The table lists density, volume per atom and Debye temperature for 11 crystals that contain aluminium, calculated with SevenNet-l3i5 in SevenNet. The formula alone gives the mean atomic mass. It is not a calculated result.

```
crystal            density (g/cm³)  mean atomic mass (u)  volume per atom (Å³)  elastic Debye temperature (K)
NaAlSi (P4/nmm)               2.08                 26.02                20.811                            320
YAlSi2O7 (C2)                 3.81                 25.82                11.264                            634
Al3In5Sb5P3 (Pm)              4.68                 84.80                30.098                            222
AlGa3PN3 (Pm)                 4.82                 38.64                13.320                            480
Sc3AlGa4O12 (R3)              4.97                 31.64                10.569                            592
Sc5Al2Sb7 (C2/m)              5.30                 80.79                25.317                            205
KAlRu2O6 (Imm2)               5.34                 36.42                11.326                            497
Al2Mo (Cmmm)                  5.44                 49.97                15.248                            379
ScAlInN3 (C2/m)               5.65                 38.13                11.202                            572
Al4CoNiRh2 (I4mm)             6.97                 53.92                12.853                            392
AlNiRu2 (Heusler)             9.21                 71.95                12.976                            356
```

Crystals with a larger volume per atom mostly have a lower Debye temperature. Compared with Sc3AlGa4O12, YAlSi2O7 has the larger volume per atom (11.264 Å³ against 10.569 Å³), yet its Debye temperature of 634 K is higher than the 592 K of Sc3AlGa4O12.